# Crystals of space group Pm: computed density, band gap and mean nearest-neighbour distance

For 16 crystals of space group Pm we compute the density, band gap and mean nearest-neighbour distance with LDA in CP2K 2026.2. The table gives the values. Unlike the other columns, the mean atomic mass results from the formula alone.

| crystal | mean atomic mass (u) | density (g/cm³) | band gap (eV) | mean nearest-neighbour distance (Å) |
|---|---|---|---|---|
| Y3AlGa3InN8 | 45.6 | 5.5 | 1.18 | 1.997 |
| B2AsP | 31.9 | 4.3 | 1.09 | 1.970 |
| Al5InSb6 | 81.7 | 4.6 | 1.05 | 2.647 |
| Al8Se7S | 50.0 | 3.5 | 1.04 | 2.407 |
| Al5InSb5As | 77.8 | 4.6 | 0.79 | 2.585 |
| Al4SbAs2P | 51.3 | 3.7 | 0.73 | 2.427 |
| AlGa3In4N8 | 50.5 | 6.4 | 0.57 | 1.981 |
| Zn3CdTe2Se2 | 90.2 | 5.8 | 0.57 | 2.498 |
| Al2In2SbAsP2 | 67.8 | 4.5 | 0.42 | 2.460 |
| Ga4Te2SeS | 80.6 | 5.2 | 0.41 | 2.443 |
| CdHg3O4 | 97.3 | 10.9 | 0.34 | 2.056 |
| AlGa5Sb6 | 92.2 | 5.5 | 0.28 | 2.623 |
| Cd4TeSe2S | 95.9 | 5.7 | 0.27 | 2.585 |
| Sb4Te3Se3 | 110.7 | 6.3 | 0.24 | 2.757 |
| Pb6Te2Se3S | 147.3 | 8.7 | 0.17 | 3.000 |
| Si2Ge11Sn3 | 75.7 | 5.3 | 0.00 | 2.435 |

The density is highest for CdHg3O4, at 10.9 g/cm³, and lowest for Al8Se7S, at 3.5 g/cm³. The mean atomic mass and the density tend to move together: where the mean atomic mass is higher, the density is usually higher too. Al5InSb6 departs from this tendency. Its mean atomic mass is higher than that of AlGa3In4N8 (81.7 u against 50.5 u), but its density is lower (4.6 g/cm³ against 6.4 g/cm³). Here the heavier atoms of Al5InSb6 do not make it denser than AlGa3In4N8. They occupy 29.2 Å³ each against 13.0 Å³, and with density defined as mean atomic mass over volume per atom, this explains why Al5InSb6 is less dense.